For 7 crystals of four elements, the table gives the maximum zone-centre phonon frequency without LO shift, volume per atom, density and minimum optical phonon frequency, all calculated in MACE 0.3.16 at the MACE-MPA-0 level.

| crystal | structure | max. phonon at Γ, no LO shift (cm⁻¹) | volume per atom (Å³) | density (g/cm³) | min. optical phonon at Γ (cm⁻¹) |
|---|---|---|---|---|---|
| Rb2NaSbI6 | P4/mmm | 164 | 47.2 | 3.8 | −55.8 |
| ScTaV2Re2 | Imm2 | 265 | 16.3 | 11.9 | 85.4 |
| Zn4TeSeS2 | Pmm2 | 280 | 23.3 | 4.7 | 44.1 |
| Zr2TiNbSi4 | Pmm2 | 349 | 16.7 | 5.4 | 60.1 |
| TiNb4C2N3 | P-6m2 | 581 | 11.1 | 7.3 | 71.7 |
| Ga2In2GeO8 | C2/m | 731 | 13.0 | 5.6 | 91.5 |
| Zn4SiSnO8 | P2/m | 747 | 10.7 | 5.9 | −33.9 |

Crystals with a higher density tend to have a smaller volume per atom. ScTaV2Re2 doesn't follow this tendency: its density is higher than that of Zn4SiSnO8 (11.9 g/cm³ against 5.9 g/cm³), yet its volume per atom is larger (16.3 Å³ against 10.7 Å³).

The mean atomic mass explains why ScTaV2Re2 is denser than Zn4SiSnO8 despite its larger volume per atom: 116.70 u for ScTaV2Re2 against 38.31 u for Zn4SiSnO8. With density equal to mean atomic mass over volume per atom, the higher mass wins out over the extra volume. Among these, ScTaV2Re2 has the highest density (11.9 g/cm³) and Rb2NaSbI6 has the lowest density (3.8 g/cm³).

The table uses negative numbers for imaginary frequencies. If one appears, the structure as shown is not a stable one.